Surface energy and mean nearest-neighbour distance: results for films that contain bromine

This table covers 8 films that contain bromine. Listed are surface energy and mean nearest-neighbour distance, calculated at the MACE-MPA-0+D3(BJ) level with MACE.

```
crystal,crystal structure,film,surface energy (J/m²),mean nearest-neighbour distance (Å)
BaBiBrO2(100),I4mm,4.1 Å,0.571,2.45
CdSbS2Br(010),C2/m,7.8 Å,0.456,2.57
CdBiS2Br(100),C2/m,19.9 Å,0.537,2.63
PbSbS2Br(100),C2/m,13.7 Å,0.378,2.67
Na5Br2Cl3(100),C2/m,13.6 Å,0.390,2.78
Cs2ScCoBr6(10-10),P-3m1,13.1 Å,0.192,2.85
K2BrCl(11-20),R-3m,9.0 Å,0.394,3.12
Cs3I2Br(100),Cmmm,12.6 Å,0.232,3.80
```

Mean nearest-neighbour distance is largest for Cs3I2Br(100) (3.80 Å) and smallest for BaBiBrO2(100) (2.45 Å). Crystals with a larger mean nearest-neighbour distance mostly have a lower surface energy. An exception: K2BrCl(11-20) has a mean nearest-neighbour distance of 3.12 Å against 2.67 Å for PbSbS2Br(100), so the larger value, but a surface energy of 0.394 J/m² against 0.378 J/m², which is higher.